The change in volume per atom and maximum gap near the Fermi level of 12 point defects in crystals that contain tantalum, calculated at the PBE level with VASP, are listed in the table.

```
crystal,crystal structure,defect,change in volume (%),max. gap near the Fermi level (eV)
ScTaO4,C2/c,"La-doped, cell of 24 atoms",5.770,3.7
TaNbO5,Pmc2_1,10% N,1.349,1.2
LiTaO3,R3c,12.5% Hf,1.049,3.6
Ta3NbO10,Cm,"F-doped, cell of 28 atoms",0.964,2.1
Ta2O5,Cmmm,5% F,0.901,2.3
TaNbN2,Imm2,"Hf-doped, cell of 36 atoms",0.418,0.4
YTaO4,P2/c,"Hf-doped, cell of 24 atoms",0.190,4.0
LaTaO4,Cmc2_1,6.25% N,0.111,2.0
LuTaO4,P2/c,"Nb-doped, cell of 24 atoms",-0.309,3.8
LaYTa2O8,P2,"W-doped, cell of 24 atoms",-0.317,2.9
Li2TaNbS6,Pmc2_1,"W-doped, cell of 40 atoms",-0.918,0.4
Na2TaNbO6,R3,"Mg-doped, cell of 30 atoms",-1.930,2.6
```

The changes in volume per atom range from -1.930 % for Mg-doped Na2TaNbO6 to 5.770 % for La-doped ScTaO4. Within this table, the change in volume per atom shows no systematic dependence on the maximum gap near the Fermi level.